Here are 8 point defects in crystals that contain selenium together with their maximum shift of a host atom, defect formation energy and outward shift of the neighbours. These values are calculated, not measured: the method is rVV10, and the program is the unnamed code.

| crystal | crystal structure | defect | max. shift of a host atom (Å) | defect formation energy (eV) | mean outward shift of neighbours (Å) |
|---|---|---|---|---|---|
| WMoSe2S2 | Pm | S vacancy (site 2 of 4), cell of 23 atoms | 0.08 | 3.297 | -0.06 |
| NbWSe4 | P-6m2 | Se vacancy (next to 3 W), cell of 23 atoms | 0.09 | 3.266 | -0.07 |
| Nb2Sn2SeS7 | P3m1 | S-on-Sn antisite (site 2 of 2), cell of 36 atoms | 0.11 | 2.326 | -0.10 |
| ZrSnSe2S2 | P3m1 | Sn-on-Se antisite (next to 3 Sn), cell of 24 atoms | 0.12 | 1.177 | 0.05 |
| WMoTe2Se2 | P3m1 | Se-on-W antisite (next to 6 Se), cell of 48 atoms | 0.18 | 3.558 | 0.12 |
| GeSe | Pnma | Ge-on-Se antisite, cell of 32 atoms | 0.24 | 2.553 | 0.07 |
| Hf5Te3Se7 | P3m1 | Te vacancy (site 3 of 3), cell of 44 atoms | 0.34 | 2.575 | 0.29 |
| CdPbSeS | R3m | Se-on-Pb antisite, cell of 28 atoms | 0.35 | 1.633 | 0.16 |

Reading down the maximum shift of a host atom column, the Se-on-Pb antisite in CdPbSeS has the largest value at 0.35 Å, and the S vacancy in WMoSe2S2 has the smallest at 0.08 Å. Comparing the columns, crystals with a larger maximum shift of a host atom mostly have a larger outward shift of the neighbours as well. Compare the S-on-Sn antisite in Nb2Sn2SeS7 and the S vacancy in WMoSe2S2. The S-on-Sn antisite in Nb2Sn2SeS7 has the larger maximum shift of a host atom, 0.11 Å against 0.08 Å. But its outward shift of the neighbours, -0.10 Å, is smaller than the -0.06 Å of the S vacancy in WMoSe2S2. These are neutral defects, and the energies count atoms as exchanged with the pure elements.